The values in the table below are the maximum atomic spin moment, maximum gap near the Fermi level and change in volume per atom of 10 magnesium-doped crystals, calculated with PBE using VASP.

| crystal | crystal structure | defect | max. spin moment of an atom (μB) | max. gap near the Fermi level (eV) | change in volume (%) |
|---|---|---|---|---|---|
| YAgO2 | P6_3/mmc | Mg-doped, +1.2% biaxial strain in the (0001) plane, cell of 32 atoms | 0.052 | 2.17 | -0.1 |
| ScAlGa2O6 | R3 | Mg-doped, cell of 40 atoms | 0.074 | 3.74 | 0.4 |
| Al5GaN6 | R3 | Mg-doped, cell of 48 atoms | 0.082 | 3.48 | 1.0 |
| ScAlN2 | P3m1 | Mg-doped, cell of 36 atoms | 0.084 | 3.02 | -0.5 |
| Li5PCl2 | P2/m | Mg-doped, cell of 32 atoms | 0.100 | 0.83 | 2.6 |
| Al5InN6 | Cm | Mg-doped, cell of 36 atoms | 0.106 | 2.47 | 1.2 |
| AlN | wurtzite | Mg-doped, cell of 36 atoms | 0.137 | 3.83 | 1.3 |
| Li2NbCo3O8 | R-3m | Mg-doped, cell of 28 atoms | 0.216 | 0.61 | 2.1 |
| K2NiF4 | I4/mmm | Mg-doped, cell of 28 atoms | 1.642 | 1.76 | -0.1 |
| Li2NbMn3O8 | C2/m | Mg-doped, cell of 28 atoms | 3.461 | 0.91 | -1.1 |

The maximum gap near the Fermi level and the change in volume per atom do not seem to be connected in any obvious way here. Of all the crystals in the table, Mg-doped Li5PCl2 has the largest change in volume per atom, at 2.6 %, while Mg-doped Li2NbMn3O8 has the smallest, at -1.1 %.